The elastic constant C44, elastic constant C12 and band gap given below for 15 crystals that contain sulfur come from calculations with PBEsol in the unnamed code. These calculations do not establish that all the crystals can be made, and some of them exist only on paper.

```
crystal            C44 (GPa)  C12 (GPa)  band gap (eV)
Sc3S2 (R-3m)           51.66      35.24           0.00
LiMg2GaS4 (I-42m)      29.81      39.69           3.14
Y3Sb2S (P-3m1)         65.59      38.09           0.00
LiBS2 (I-42d)          58.07      32.52           2.21
Co2SeS (P-6m2)         16.33     128.77           0.00
WS3 (P4/ncc)            4.24      32.56           0.93
Al2CuAgS4 (I-4)        36.49      69.89           1.63
Sn2SeS (R-3m)          50.89      29.77           0.00
BeAg2GeS4 (I-4)        26.74      68.39           1.34
PtTeS (F-43m)          28.78      36.28           0.61
Sn8Te4SeS3 (R-3m)      50.13      28.25           0.00
Zn5Cd2Te6S (R3m)       17.11      34.05           0.21
GaCd2AgS4 (I-42m)      26.99      59.15           0.89
ZnHg4S5 (I-4m2)        27.00      39.49           0.00
Sc2GeS (R-3m)          77.93      67.21           0.00
```

Across this set, knowing the elastic constant C44 of a crystal says little about its band gap. The 3 crystals that contain selenium have a mean band gap of 0.00 eV, compared with 0.91 eV for the others.